The table lists distance to the site's neighbours, density of states near the Fermi level and maximum atomic spin moment for 13 point defects in crystals that contain nickel. We compute all values with PBEsol in the unnamed code.

| crystal | crystal structure | defect | mean distance to neighbours (Å) | DOS within 0.4 eV of the Fermi level (states/eV per atom) | max. spin moment of an atom (μB) |
|---|---|---|---|---|---|
| FeNiP | P-62m | 11.1% As | 2.314 | 0.643 | 1.3 |
| FeNi | C2 | 8.33% Co | 2.471 | 1.015 | 2.6 |
| MnFe2Co4Ni5 | Pmmm | 12.5% Cu | 2.479 | 1.040 | 2.7 |
| Ni | fcc | 6.25% W | 2.482 | 1.540 | 0.4 |
| MnFe3Ni12 | P4/mmm | 8.33% Co | 2.483 | 0.909 | 2.9 |
| Fe8CoNi7 | P2/m | 7.14% Cu | 2.490 | 0.869 | 2.5 |
| FeCoNi | I4mm | Mn-doped, cell of 27 atoms | 2.497 | 1.090 | 2.8 |
| Fe3Ni13 | P-6m2 | Pd-doped, cell of 48 atoms | 2.520 | 1.029 | 2.8 |
| NbNi3 | Pmmn | Fe-doped, cell of 32 atoms | 2.522 | 0.723 | 2.7 |
| Ni7Pt | C2/m | 3.57% Pd | 2.557 | 1.492 | 0.8 |
| Fe4Ni7Pt5 | Cmm2 | 20% Ir | 2.574 | 0.990 | 3.0 |
| Fe5Co2Ni2Pt | P4mm | 5% Au | 2.584 | 0.923 | 2.8 |
| FeNi2Pt | Cmmm | 12.5% Pd | 2.629 | 1.017 | 2.9 |

We find no clear link between the maximum atomic spin moment and the density of states near the Fermi level for these crystals. Among these crystals, Ni with 6.25% W shows the highest density of states near the Fermi level (1.540 states/eV per atom), while FeNiP with 11.1% As shows the lowest (0.643 states/eV per atom). Mean density of states near the Fermi level: 0.953 states/eV per atom for the 10 crystals that contain iron, 1.252 states/eV per atom for all others.